## Crystals that contain nitrogen and their calculated minimum direct gap and effective electron mass

For 9 crystals that contain nitrogen, the table gives the minimum direct gap and effective electron mass as obtained from PBE calculations carried out with CP2K. The atomic positions and cell shapes had already been relaxed with PBEsol before the present calculations. Unlike the other columns, the mean atomic mass needs no calculation. It is fixed by the formula alone.

```
crystal          mean atomic mass (u)  minimum direct gap (eV)  electron mass (mₑ)
BaSrBrN (R3m)                   79.72                      1.5                 0.6
Ge3Sn3N8 (R3)                   49.01                      0.8                 0.2
Ga3InN4 (Amm2)                  47.50                      0.8                 0.1
ZrZnN2 (Ima2)                   46.15                      1.1                 0.9
SiGe5N8 (R-3m)                  35.95                      2.2                 0.4
Sc5InN6 (Cmmm)                  35.30                      0.5                 0.3
ZrSiN2O (Cc)                    32.66                      3.4                 2.1
Sc4GaN5 (R-3m)                  31.96                      1.3                 0.3
NaLiH4N2 (Fdd2)                  7.75                      2.3                 0.5
```

The largest minimum direct gap in the table belongs to ZrSiN2O (3.4 eV), the smallest to Sc5InN6 (0.5 eV). On the whole, the minimum direct gap is larger where the effective electron mass is larger. An exception is found in ZrZnN2 and SiGe5N8, where the crystal with the larger effective electron mass, ZrZnN2 (0.9 mₑ against 0.4 mₑ), has the smaller minimum direct gap, 1.1 eV against 2.2 eV.